Calculated volume per atom and density for crystals of space group R3m

Let us work through a set of 15 crystals of space group R3m. Their volume per atom and density were calculated with VASP 6.6.1 at the PBE level and are listed below. Unlike the other columns, the mean atomic mass was not calculated with the method above but worked out from the formula.

```
crystal	volume per atom (Å³)	mean atomic mass (u)	density (g/cm³)
YbTlSeS	26.16	122	7.752
CuHgTeS	25.73	106	6.838
Ga2In3Sb4P	31.81	100	5.231
GaIn3N4	15.03	59	6.495
ZnSiAsP	20.98	50	3.946
MnCdO2	15.12	50	5.473
Si6PbC	19.47	48	4.133
Mn2BiPO6	13.33	45	5.555
ZnGa2O4	11.14	38	5.722
MgZn2Cu2O5	12.08	36	4.977
AlGaO3	9.87	29	4.870
MgS	23.05	28	2.030
TiAlCN	9.56	25	4.381
NaSiNO	17.28	20	1.948
ScB4N5	7.31	16	3.595
```

As a rule, volume per atom and mean atomic mass move together in this table. A larger volume per atom tends to come with a higher mean atomic mass, though not in every case. An exception appears with MgS and GaIn3N4. Although MgS has the larger volume per atom (23.05 Å³ against 15.03 Å³), its mean atomic mass of 28 u is lower than the 59 u of GaIn3N4. NaSiNO and ZnGa2O4 also go against the tendency. The volume per atom of NaSiNO is larger (17.28 Å³ versus 11.14 Å³), and still the mean atomic mass of NaSiNO, at 20 u, is lower than that of ZnGa2O4, at 38 u. If we pick out the 3 crystals that contain sulfur, their mean volume per atom is 24.98 Å³, compared with 15.25 Å³ for the remaining ones. Keep in mind that some of these crystals exist only on paper, and calculations of this kind cannot tell us whether all of them can be made.